### Crystals of two elements: calculated bulk modulus and shear modulus

Calculated bulk modulus and shear modulus are given below for 7 crystals of two elements. All values were obtained with HSE06+D3(BJ) using the unnamed plane-wave code.

| crystal | structure | bulk modulus (GPa) | shear modulus (GPa) |
|---|---|---|---|
| Nb2O5 | C2/m | 170.95 | 57 |
| NiO2 | P6_3mc | 84.34 | 54 |
| V2O5 | P-1 | 67.80 | 30 |
| NiS2 | P6_3mc | 65.71 | 36 |
| GaS | R3m | 41.33 | 26 |
| GaSe | R3m | 37.44 | 24 |
| Ga2S5 | C2/m | 27.29 | 19 |

The shear modulus is highest for Nb2O5, at 57 GPa, and lowest for Ga2S5, at 19 GPa. As a rule, though not always, a higher bulk modulus comes with a higher shear modulus. The tendency does not hold for V2O5 and NiS2. Although V2O5 has a higher bulk modulus (67.80 GPa, against 65.71 GPa for NiS2), its shear modulus of 30 GPa is lower than the 36 GPa of NiS2. Among the 3 crystals that contain gallium, the shear modulus averages 23 GPa. Among the remaining crystals it averages 44 GPa.